Entries: 8 point defects in crystals that contain silver. Columns: distance to the site's neighbours and change in volume per atom, as calculated with EAM in LAMMPS.

```
crystal    crystal structure                      defect  mean distance to neighbours (Å)  change in volume (%)
Al5Cu2Ag5               P3m1                      20% Pb                           3.4169                 9.287
CoCuAg                  P3m1  Fe-doped, cell of 27 atoms                           2.6686                 0.204
Al6Ag                    R-3  Au-doped, cell of 28 atoms                           2.8604                 0.166
Al3Cu4Ag3               P3m1                      25% Pt                           2.7412                 0.111
AgAu7                  Fm-3m  Pd-doped, cell of 32 atoms                           2.8633                −0.423
ZrCu4Ag                F-43m  Ta-doped, cell of 24 atoms                           2.8718                −0.528
AgAu                    R-3m  Cu-doped, cell of 32 atoms                           2.8308                −0.735
Ag                  P6_3/mmc                      25% Au                           2.8768                −0.997
```

The change in volume per atom ranges from −0.997 % for Ag with 25% Au to 9.287 % for Al5Cu2Ag5 with 20% Pb. In this set, the distance to the site's neighbours does not follow the change in volume per atom in any clear way. Crystals that contain aluminium, 3 in all, show a mean change in volume per atom of 3.188 %. For the others the mean is −0.496 %.